# Crystals that contain antimony: band gaps

Below are band gaps of 13 crystals that contain antimony, calculated with G0W0@PBE using VASP 6.6.1. The crystal structures were relaxed beforehand with LDA. Only the mean atomic mass is not calculated. It is fixed by the formula.

| crystal | structure | mean atomic mass (u) | band gap (eV) |
|---|---|---|---|
| VSbO5 | Amm2 | 36.10 | 1.6 |
| AlIn2SbAs2 | Imm2 | 88.04 | 0.8 |
| BaCdSbF | P4/nmm | 97.62 | 0.9 |
| GaAlSb2 | P3m1 | 85.06 | 0.9 |
| TaSbO5 | Pm | 54.67 | 3.3 |
| BSb | zinc blende | 66.28 | 1.1 |
| AlSb | zinc blende | 74.37 | 1.7 |
| Al3GaSb4 | P-4m2 | 79.71 | 1.4 |
| GaSb | zinc blende | 95.74 | 1.0 |
| Al2SbAs | R3m | 62.66 | 1.4 |
| GaIn3SbP3 | R3m | 78.61 | 0.6 |
| GaSb | wurtzite | 95.74 | 0.7 |
| Al2SbAs | P3m1 | 62.66 | 1.3 |

The largest band gap in the table belongs to TaSbO5, at 3.3 eV, and the smallest to GaIn3SbP3, at 0.6 eV. Crystals with a larger band gap mostly have a lower mean atomic mass. The trend does not hold for GaSb (zinc blende) and GaIn3SbP3. Although the band gap of GaSb (zinc blende) is larger (1.0 eV versus 0.6 eV), its mean atomic mass is higher (95.74 u versus 78.61 u). The band gap changes without a fixed direction along BSb 1.1 eV, AlSb 1.7 eV, GaSb (zinc blende) 1.0 eV, in which a single element moves down its group.